VASP was used with mTASK to calculate band gaps. The calculations cover 8 crystals of two elements. The table below gives the results. The structures used here come from a prior relaxation with r2SCAN. The chemical formula alone gives the mean atomic mass. It is listed for reference, not as a calculated result.

```
crystal          band gap (eV)  mean atomic mass (u)
PbCl2 (Pnma)              5.85                  92.7
AlN (P4_2/mnm)            5.80                  20.5
Ta8Au (I4/mmm)            0.00                 182.7
Au5Sn (R32)               0.00                 183.9
Ag5Sn (R32)               0.00                 109.7
Zr3N4 (I-43d)             1.32                  47.1
HfO2 (P2_1/c)             5.71                  70.2
HgS (rock salt)           0.00                 116.3
```

Crystals with a higher mean atomic mass mostly have a smaller band gap. PbCl2 and Zr3N4 are an example of an exception. Although the mean atomic mass of PbCl2 is higher, at 92.7 u against 47.1 u, its band gap is larger, at 5.85 eV against 1.32 eV.